Calculations with MACE-MPA-0 in MACE provided the formation energy and elastic constant C11 of the 15 crystals that contain tantalum listed here.

```json
[
  {"crystal": "TaGe", "structure": "zinc blende", "formation energy (eV/atom)": 1.03, "C11 (GPa)": 81.38},
  {"crystal": "TiTaNbNi9", "structure": "P4mm", "formation energy (eV/atom)": -0.27, "C11 (GPa)": 280.15},
  {"crystal": "LuHf2TaO8", "structure": "I-4", "formation energy (eV/atom)": -3.54, "C11 (GPa)": 361.24},
  {"crystal": "TaPt3", "structure": "Cu3Au type", "formation energy (eV/atom)": -0.54, "C11 (GPa)": 328.82},
  {"crystal": "TiTa2Co9", "structure": "R3m", "formation energy (eV/atom)": -0.23, "C11 (GPa)": 377.94},
  {"crystal": "TaAl2Co", "structure": "I-4m2", "formation energy (eV/atom)": -0.19, "C11 (GPa)": 213.72},
  {"crystal": "Ta3NbC4", "structure": "Pm-3m", "formation energy (eV/atom)": -0.61, "C11 (GPa)": 733.35},
  {"crystal": "Ta3Mo5", "structure": "Im-3m", "formation energy (eV/atom)": -0.16, "C11 (GPa)": 494.65},
  {"crystal": "TaAgS3", "structure": "R3c", "formation energy (eV/atom)": -0.52, "C11 (GPa)": 73.33},
  {"crystal": "TaNi6SiGe", "structure": "P-6", "formation energy (eV/atom)": -0.28, "C11 (GPa)": 282.61},
  {"crystal": "Zr3Ta5C8", "structure": "R-3m", "formation energy (eV/atom)": -0.78, "C11 (GPa)": 615.28},
  {"crystal": "TiTaIr4", "structure": "F-43m", "formation energy (eV/atom)": -0.32, "C11 (GPa)": 367.67},
  {"crystal": "TaNb3", "structure": "Pm-3n", "formation energy (eV/atom)": 0.02, "C11 (GPa)": 252.92},
  {"crystal": "TaW4C5", "structure": "P-6m2", "formation energy (eV/atom)": -0.15, "C11 (GPa)": 763.65},
  {"crystal": "Ba2CaTa3O9", "structure": "P4/mmm", "formation energy (eV/atom)": -2.97, "C11 (GPa)": 318.46}
]
```

Within this set, knowing the formation energy of a crystal says little about its elastic constant C11. The formation energy ranges from -3.54 eV/atom for LuHf2TaO8 to 1.03 eV/atom for TaGe.